# Maximum shift of a host atom and defect formation energy of point defects in crystals that contain niobium

Each row of the table is one of 11 point defects in crystals that contain niobium. The columns hold maximum shift of a host atom and defect formation energy. These were obtained from calculations with PET-OMat-S in UPET.

\begin{tabular}{lrrrr}
\hline
crystal & crystal structure & defect & max. shift of a host atom (Å) & defect formation energy (eV) \\
\hline
TiNbRu2O8 & Cmm2 & Nb-on-Ru antisite (site 1 of 2), cell of 24 atoms & 0.21 & -4.6 \\
TaNb2Al12Mo & Pmmm & Al vacancy (site 3 of 6), cell of 31 atoms & 0.12 & 1.6 \\
NbW3 & Cmmm & W vacancy (8-fold site), cell of 35 atoms & 0.05 & 3.8 \\
YNbO4 & P2/c & Y-on-Nb antisite, cell of 24 atoms & 0.34 & 3.0 \\
Nb2C & Pnma & Nb interstitial, cell of 25 atoms & 2.49 & 7.1 \\
TaNbC2 & P-6m2 & H interstitial, cell of 37 atoms & 0.05 & 1.1 \\
HfTiNb2N4 & Pmm2 & Ti vacancy, cell of 31 atoms & 0.10 & 3.6 \\
TiNbSi4 & F222 & Si vacancy (10-fold site), cell of 35 atoms & 0.10 & 2.1 \\
HfTiNbC3 & P3m1 & Nb-on-Hf antisite, cell of 24 atoms & 0.03 & 0.9 \\
Nb & I4/mmm & Nb vacancy, +1.5\% biaxial strain in the (001) plane, cell of 31 atoms & 0.10 & 2.6 \\
Li2NbBiO6 & R3 & Bi interstitial, cell of 41 atoms & 3.27 & -3.0 \\
\hline
\end{tabular}

The maximum shift of a host atom ranges from 0.03 Å for the Nb-on-Hf antisite in HfTiNbC3 to 3.27 Å for the Bi interstitial in Li2NbBiO6. No clear tendency links the defect formation energy to the maximum shift of a host atom in these data.

The defects considered here are neutral. Atoms removed or added are exchanged with the pure elements.